In this section we look at 8 point defects in crystals that contain sulfur, whose gap between filled and empty levels and maximum atomic spin moment were calculated with HSE06+D3(BJ) in the unnamed code and are given in the table below. Before these calculations were made, the crystal structures had been relaxed with a different method, r2SCAN+D3(BJ).

```
crystal	crystal structure	defect	gap between filled and empty levels (eV)	max. spin moment of an atom (μB)
Pt2Sn3S10	C2/m	As-doped, cell of 45 atoms	0.453	0.36
Ti2Sn3Se4S6	P3m1	S vacancy (site 2 of 6), cell of 44 atoms	0.000	0.60
Al3Ga5Se4S4	P3m1	Sb-doped, cell of 48 atoms	0.172	0.21
SiS2	P2_1/c	In-doped, cell of 36 atoms	0.175	0.31
As2S3	P2_1/c	Cd-doped, cell of 40 atoms	0.963	0.29
MoS2	R3m	Bi-doped, cell of 36 atoms	0.161	0.28
AlGa7Se5S3	P3m1	Ge-doped, cell of 48 atoms	0.231	0.17
GeS2	P4_2/nmc	V-doped, cell of 24 atoms	1.794	1.01
```

Of the crystals in the table, V-doped GeS2 has the largest maximum atomic spin moment, 1.01 μB, and Ge-doped AlGa7Se5S3 the smallest, 0.17 μB. Setting the gap between filled and empty levels beside the maximum atomic spin moment, we see no recognizable trend in the values of this table.